# Calculated elastic constant C11 and Young's modulus for crystals that contain tellurium

This section reports calculated elastic constant C11 and Young's modulus for 12 crystals that contain tellurium. All values come from MACE-MPA-0 calculations carried out in MACE.

```
crystal      structure  C11 (GPa)  Young's modulus (GPa)
GdTlTeSe           R3m      56.84                   44.8
Ge4Te3S            R3m      67.02                   40.4
Al2CuAgTe4       I-42m      55.69                   45.2
MgZn2Cd2Te5        R3m      60.06                   38.2
Be3HgTe2S2         R3m      86.06                   66.7
DyTlTeSe           R3m      60.75                   49.1
LaTe         rock salt     139.69                   62.3
MgZn2HgTe4       P-4m2      64.57                   41.3
La2CoNiTe6         R-3     100.88                   50.3
CdHg4TeS4          R3m      61.03                   37.2
AlCu2AgTe4       I-42m      56.31                   31.5
LiAlTe2            R3m      45.80                   30.8
```

The highest Young's modulus in the table belongs to Be3HgTe2S2 (66.7 GPa). The lowest Young's modulus belongs to LiAlTe2 (30.8 GPa). The elastic constant C11 and the Young's modulus broadly rise together: entries whose elastic constant C11 is higher mostly have a Young's modulus that is higher too. An exception is CdHg4TeS4 compared with Al2CuAgTe4: although the elastic constant C11 of CdHg4TeS4 is higher (61.03 GPa against 55.69 GPa), its Young's modulus is lower (37.2 GPa against 45.2 GPa). Ge4Te3S and DyTlTeSe also run against the tendency, in that the higher elastic constant C11 belongs to Ge4Te3S (67.02 GPa, against 60.75 GPa for DyTlTeSe), while the Young's modulus of Ge4Te3S, 40.4 GPa, is lower than the 49.1 GPa found for DyTlTeSe. The 3 crystals that contain aluminium have a mean Young's modulus of 35.8 GPa, against 47.8 GPa for the rest.